### Minimum direct gap and electron affinity of films with (010) faces

All values in the table are calculated results: the minimum direct gap and electron affinity of 10 films with (010) faces, obtained with PBEsol in CP2K. Before these calculations, the crystal structures had been relaxed with r2SCAN.

| crystal | crystal structure | film | minimum direct gap (eV) | electron affinity (eV) |
|---|---|---|---|---|
| NbVO5(010) | Cm | 5.5 Å | 1.935 | 4.9 |
| Al2In3As3P2(010) | Cm | 6.2 Å | 0.804 | 4.7 |
| HgP4(010) | P2_1/c | 13.0 Å | 0.423 | 4.6 |
| TaNbO5(010) | P2_1/m | 9.6 Å | 1.958 | 4.3 |
| MgHf2O5(010) | Cmcm | 10.3 Å | 3.492 | 3.6 |
| LiHC2O2(010) | P-1 | 4.7 Å | 3.005 | 3.4 |
| Sc4InN5(010) | Immm | 6.8 Å | 0.779 | 3.3 |
| Na3In2CoO6(010) | C2/m | 9.4 Å | 0.587 | 3.3 |
| KSeCN(010) | Pbcm | 10.0 Å | 3.584 | 1.9 |
| CsO(010) | Immm | 6.4 Å | 0.742 | 1.1 |

For these crystals, the minimum direct gap does not follow the electron affinity in any obvious way. On average, the minimum direct gap is 0.723 eV for the 3 crystals that contain indium and 2.163 eV for the rest.